For 19 crystals of four elements, the formation energy and maximum zone-centre phonon frequency without LO shift have been calculated with PET-OMat-S, using UPET 0.3.1. The results are collected in the table below.

| crystal | formation energy (eV/atom) | max. phonon at Γ, no LO shift (cm⁻¹) |
|---|---|---|
| ZnGeB2C (Pmn2_1) | 0.4311 | 1187.96 |
| Ga2InSb2N (P3m1) | 0.2708 | 497.99 |
| Al6CuRuMo (I4mm) | −0.0434 | 335.57 |
| Ga2CuPt4Re (R-3m) | −0.1099 | 228.21 |
| Mn3Co2RuGe6 (Cmmm) | −0.1651 | 354.14 |
| Ga4SbAs2P3 (R3m) | −0.1879 | 332.47 |
| MgSnSbP (I2_12_12_1) | −0.1901 | 309.45 |
| ZnNiCuPd (F-43m) | −0.2241 | 223.02 |
| HgSn2Te2Se (P3m1) | −0.2280 | 120.29 |
| CdSn2Te2Se (P2_1/m) | −0.3378 | 138.08 |
| Ta3NbC2N2 (P3m1) | −0.3967 | 644.35 |
| Cd4TeSe2S (P3m1) | −0.5667 | 257.00 |
| Na2Ni3P2Cl2 (C2/c) | −0.5777 | 423.54 |
| Mg3PtTe2Se2 (Pmmm) | −0.6369 | 267.06 |
| HfTi3WC5 (R3m) | −0.7206 | 700.77 |
| Al2GaBN4 (Cm) | −0.9448 | 819.25 |
| Cs2SnPbI6 (P4/mmm) | −1.1051 | 109.63 |
| Na2MoBr3Cl3 (R3m) | −1.2346 | 307.63 |
| RbKLu2S4 (C2/m) | −1.8613 | 273.30 |

- Of the crystals in the table, ZnGeB2C has the highest maximum zone-centre phonon frequency without LO shift, at 1187.96 cm⁻¹, and Cs2SnPbI6 the lowest, at 109.63 cm⁻¹.
- No clear relation between formation energy and maximum zone-centre phonon frequency without LO shift is apparent in this table.
- For the 3 entries that contain carbon, the mean maximum zone-centre phonon frequency without LO shift amounts to 844.36 cm⁻¹, as against 312.29 cm⁻¹ for the remainder.